# Crystals that contain sulfur: elastic constant C44, density and elastic constant C11

Calculations with r2SCAN in the unnamed plane-wave code gave the elastic constant C44, density and elastic constant C11 listed here for 6 crystals that contain sulfur.

```
crystal,structure,C44 (GPa),density (g/cm³),C11 (GPa)
Na4Mg2CS2,P4/mmm,17.12,2.0,82
Mg3TeS2,P3m1,14.39,2.8,80
ThS,rock salt,12.45,9.4,301
LaSc2S4I,P4/mmm,6.95,3.3,89
Li3VS4,P-43m,3.53,1.6,33
BaTaS3,P6_3/mmc,0.71,5.8,88
```

At 9.4 g/cm³, the density of ThS is the highest in the table. The lowest is that of Li3VS4, at 1.6 g/cm³. Where the density is higher, the elastic constant C11 is mostly higher too. Mg3TeS2 departs from this pattern relative to Na4Mg2CS2. Its density is higher, 2.8 g/cm³ against 2.0 g/cm³, while its elastic constant C11 is lower, 80 GPa against 82 GPa.